This table lists the Young's modulus and density of 12 crystals that contain sulfur. All values were calculated with PBEsol+D3(BJ) in GPAW.

\begin{tabular}{lrrr}
\hline
crystal & structure & Young's modulus (GPa) & density (g/cm³) \\
\hline
Zn4SeS3 & P-43m & 86.84 & 4.67 \\
Sr4Te3S & Pm-3m & 64.66 & 4.89 \\
BeCdSeS & P3m1 & 70.49 & 4.87 \\
TlCuS2 & P-4m2 & 58.14 & 6.52 \\
Hg2SeS & P-4m2 & 35.02 & 8.03 \\
Li2S & Pnma & 76.78 & 1.89 \\
Li2S & P6\_3/mmc & 68.57 & 1.72 \\
Li2S & antifluorite & 85.48 & 1.75 \\
ZnS & zinc blende & 91.10 & 4.32 \\
Sr4TeS3 & Pm-3m & 79.98 & 4.23 \\
Se3S & Im-3m & 37.63 & 5.67 \\
Cd2SeS & P-4m2 & 42.90 & 5.47 \\
\hline
\end{tabular}

Compare the density with the Young's modulus. On the whole, a higher density comes with a lower Young's modulus. Zn4SeS3 and Li2S (P6_3/mmc) break the pattern. Zn4SeS3 has the higher density, at 4.67 g/cm³ against 1.72 g/cm³. Its Young's modulus, 86.84 GPa, is higher than the 68.57 GPa of Li2S (P6_3/mmc). The 3 crystals that contain lithium have a mean density of 1.79 g/cm³. For the others the mean is 5.41 g/cm³.